Films with (100) faces: mean nearest-neighbour distance and surface energy

The mean nearest-neighbour distance and surface energy of 8 films with (100) faces are shown below. They were computed with UPET at the PET-OMat-S level.

```json
[
  {"crystal": "NiRuGe2(100)", "crystal structure": "Pmn2_1", "film": "7.9 Å", "mean nearest-neighbour distance (Å)": 2.392, "surface energy (J/m²)": 1.4},
  {"crystal": "CoCu(100)", "crystal structure": "C2/m", "film": "8.1 Å", "mean nearest-neighbour distance (Å)": 2.425, "surface energy (J/m²)": 1.8},
  {"crystal": "HfIrSi2(100)", "crystal structure": "Pmn2_1", "film": "4.0 Å", "mean nearest-neighbour distance (Å)": 2.492, "surface energy (J/m²)": 1.5},
  {"crystal": "LaIrSi3(100)", "crystal structure": "I4mm", "film": "8.6 Å", "mean nearest-neighbour distance (Å)": 2.535, "surface energy (J/m²)": 1.2},
  {"crystal": "MgZn4Te4Se(100)", "crystal structure": "Imm2", "film": "8.7 Å", "mean nearest-neighbour distance (Å)": 2.596, "surface energy (J/m²)": 0.2},
  {"crystal": "Ta8Pt(100)", "crystal structure": "I4/mmm", "film": "9.6 Å", "mean nearest-neighbour distance (Å)": 2.781, "surface energy (J/m²)": 3.0},
  {"crystal": "Hf2Ag(100)", "crystal structure": "I4/mmm", "film": "6.4 Å", "mean nearest-neighbour distance (Å)": 2.970, "surface energy (J/m²)": 1.7},
  {"crystal": "La2Sb(100)", "crystal structure": "I4/mmm", "film": "9.3 Å", "mean nearest-neighbour distance (Å)": 3.254, "surface energy (J/m²)": 0.6}
]
```

These crystals show no clear trend in the surface energy with the mean nearest-neighbour distance. Of the crystals in the table, La2Sb(100) has the largest mean nearest-neighbour distance, at 3.254 Å. NiRuGe2(100) has the smallest, at 2.392 Å.